## Calculated density of states near the Fermi level and substitution energy of point defects in crystals that contain nitrogen

We calculated the density of states near the Fermi level and substitution energy of 11 point defects in crystals that contain nitrogen with PBEsol, using GPAW 26.7.0, and the results are given below.

| crystal | crystal structure | defect | DOS within 0.4 eV of the Fermi level (states/eV per atom) | substitution energy (eV) |
|---|---|---|---|---|
| WMoN2 | Pmm2 | Sn-doped, cell of 32 atoms | 0.522 | 3.4 |
| TiN | rock salt | Mo-doped, cell of 32 atoms | 0.407 | 3.0 |
| B6AsP2N3 | Cm | Ge-doped, cell of 24 atoms | 0.048 | 2.2 |
| TaNb2N3 | Cmcm | C-doped, cell of 24 atoms | 0.253 | 1.2 |
| ZrHfN2 | P4/mmm | Ti-doped, cell of 32 atoms | 0.306 | 0.3 |
| Nb2MoN3 | P-6m2 | V-doped, cell of 24 atoms | 0.315 | 0.1 |
| Ti2NbN3 | I4/mmm | Ta-doped, cell of 30 atoms | 0.411 | 0.1 |
| HfTi3CN | Amm2 | Zr-doped, cell of 24 atoms | 0.576 | 0.1 |
| TaN | P-62m | Nb-doped, cell of 36 atoms | 0.112 | -0.1 |
| NbMo3N4 | P-6m2 | Zr-doped, cell of 32 atoms | 0.345 | -0.2 |
| Ti3Nb2N5 | C2/m | O-doped, cell of 30 atoms | 0.419 | -1.5 |

The substitution energy and the density of states near the Fermi level did not appear to be related in any clear way here. For substitution energy, the extremes were Sn-doped WMoN2 at 3.4 eV and O-doped Ti3Nb2N5 at -1.5 eV.